For 9 crystals that contain indium, the mean nearest-neighbour distance and bulk modulus given here were calculated with PET-MAD-S 1.6, using UPET.

```json
[
  {"crystal": "InBi (zinc blende)", "mean nearest-neighbour distance (Å)": 2.922, "bulk modulus (GPa)": 33.8},
  {"crystal": "AlIn2Bi3 (P3m1)", "mean nearest-neighbour distance (Å)": 2.833, "bulk modulus (GPa)": 38.3},
  {"crystal": "Mg2AlIn (P2/m)", "mean nearest-neighbour distance (Å)": 3.018, "bulk modulus (GPa)": 50.5},
  {"crystal": "Al3In3Sb4P2 (P3m1)", "mean nearest-neighbour distance (Å)": 2.573, "bulk modulus (GPa)": 52.2},
  {"crystal": "AlIn3SbP3 (Aem2)", "mean nearest-neighbour distance (Å)": 2.482, "bulk modulus (GPa)": 61.0},
  {"crystal": "AlInB2Sb4 (P-4m2)", "mean nearest-neighbour distance (Å)": 2.444, "bulk modulus (GPa)": 65.8},
  {"crystal": "Al3In2As3P2 (Imm2)", "mean nearest-neighbour distance (Å)": 2.462, "bulk modulus (GPa)": 66.6},
  {"crystal": "Ga2InB2As5 (I-4m2)", "mean nearest-neighbour distance (Å)": 2.288, "bulk modulus (GPa)": 82.2},
  {"crystal": "Sc4GaInN6 (C2/m)", "mean nearest-neighbour distance (Å)": 2.201, "bulk modulus (GPa)": 202.9}
]
```

The mean nearest-neighbour distance and the bulk modulus tend to move in opposite directions: a larger mean nearest-neighbour distance usually comes with a lower bulk modulus. Mg2AlIn goes against this trend. Its mean nearest-neighbour distance is larger than that of InBi, 3.018 Å against 2.922 Å. Yet its bulk modulus is higher, 50.5 GPa against 33.8 GPa. Of all entries, InBi has the lowest bulk modulus at 33.8 GPa, and Sc4GaInN6 the highest at 202.9 GPa.